# Single layers: effective electron mass and ionisation energy

Calculated values of the effective electron mass and ionisation energy for 8 single layers are collected in the table. The calculations used revTPSS in VASP 6.6.1. The crystal structures were relaxed beforehand with PBEsol, a different method from the one used for these values.

| crystal | electron mass (mₑ) | ionisation energy (eV) |
|---|---|---|
| GaTe | 0.27 | 5.38 |
| GaS | 0.55 | 6.36 |
| As2S3 | 0.87 | 5.83 |
| As2Se3 | 0.95 | 5.25 |
| As4SeS5 | 0.79 | 5.68 |
| GeSe | 0.17 | 4.32 |
| GaSe | 0.16 | 5.93 |
| As2Se2S | 0.83 | 5.37 |

For the effective electron mass, the extremes are As2Se3 at 0.95 mₑ and GaSe at 0.16 mₑ. No clear connection between ionisation energy and effective electron mass appears among the crystals listed. Splitting the table, the 4 crystals that contain arsenic give a mean effective electron mass of 0.86 mₑ and the remaining ones 0.29 mₑ. Take GaTe (ionisation energy 5.38 eV, effective electron mass 0.27 mₑ) and As2Se2S (ionisation energy 5.37 eV, effective electron mass 0.83 mₑ): nearly the same ionisation energy, but clearly different effective electron mass.